## Lattice parameter a and lattice parameter b of crystals of space group P2/m that contain selenium

We ran r2SCAN+D3(BJ) calculations in GPAW 26.7.0 for 11 crystals of space group P2/m that contain selenium and report their lattice parameter a and lattice parameter b in the following table. The mean atomic mass is listed for reference and follows from the formula, not from any calculation.

| crystal | mean atomic mass (u) | a (Å) | b (Å) |
|---|---|---|---|
| PtSnSe4 | 104.95 | 5.745 | 3.7785 |
| ZrTiSe4 | 75.83 | 6.064 | 3.6672 |
| PtSnSe2S2 | 89.31 | 5.733 | 3.6975 |
| Hf2TeSeS2 | 104.61 | 6.450 | 3.7240 |
| Sn2Se3S | 84.40 | 6.543 | 3.7828 |
| TiPtSe4 | 93.14 | 5.900 | 3.6388 |
| GeSn3Se8 | 88.38 | 8.971 | 3.7667 |
| TaSn3Se8 | 97.40 | 6.176 | 3.7236 |
| Mo2Se3S | 76.81 | 5.655 | 3.2675 |
| HfSeS | 96.51 | 6.050 | 3.6879 |
| Ga4TeSe3 | 80.43 | 6.624 | 3.8421 |

The largest lattice parameter a belongs to GeSn3Se8, at 8.971 Å. The smallest belongs to Mo2Se3S, at 5.655 Å. In most cases, the crystal with the larger lattice parameter a also has the larger lattice parameter b. Against the tendency, the lattice parameter b of ZrTiSe4 is smaller than that of PtSnSe4 (3.6672 Å against 3.7785 Å), even though ZrTiSe4 has the larger lattice parameter a (6.064 Å against 5.745 Å).